The following table gives calculated Poisson's ratio and longitudinal speed of sound for 16 crystals of four elements. The calculations used Stillinger-Weber and were carried out with LAMMPS.

```
crystal      structure  Poisson's ratio  longitudinal speed of sound (km/s)
Hg4Te2SeS           Pm           0.3465                                2.98
Hg4TeSe2S         Amm2           0.3445                                3.06
Hg6TeSe3S2          C2           0.3416                                3.16
Hg4TeSeS2         Amm2           0.3468                                3.18
ZnCdHgTe3         Imm2           0.3281                                3.24
Cd5Hg2Te6Se       Imm2           0.3083                                3.27
ZnCdHg4Se6          Cm           0.3203                                3.37
ZnHg3Se2S2          Pm           0.3358                                3.61
Cd2Hg6SeS7          Cm           0.3154                                3.77
CdHgSeS          I-4m2           0.2922                                3.79
Cd6TeSe4S           Cm           0.2604                                4.04
Cd4TeSeS2           P1           0.2564                                4.19
ZnCd2HgS4           Pc           0.2893                                4.47
Zn4Te2SeS         Amm2           0.3235                                4.91
Zn3Cd2Se2S3        R3m           0.2749                                4.92
Zn2Cd2SeS3          Cm           0.2758                                4.96
```

Zn2Cd2SeS3 shows the highest longitudinal speed of sound in the set, 4.96 km/s, while Hg4Te2SeS shows the lowest, 2.98 km/s. A higher Poisson's ratio goes, for most of the crystals, with a lower longitudinal speed of sound.

One case that departs from this is Zn4Te2SeS, whose Poisson's ratio of 0.3235 exceeds the 0.2922 of CdHgSeS, while its longitudinal speed of sound of 4.91 km/s is higher than the 3.79 km/s of CdHgSeS. ZnCdHg4Se6 and Zn4Te2SeS have nearly the same Poisson's ratio (0.3203 and 0.3235) but clearly different values of the longitudinal speed of sound (3.37 km/s and 4.91 km/s).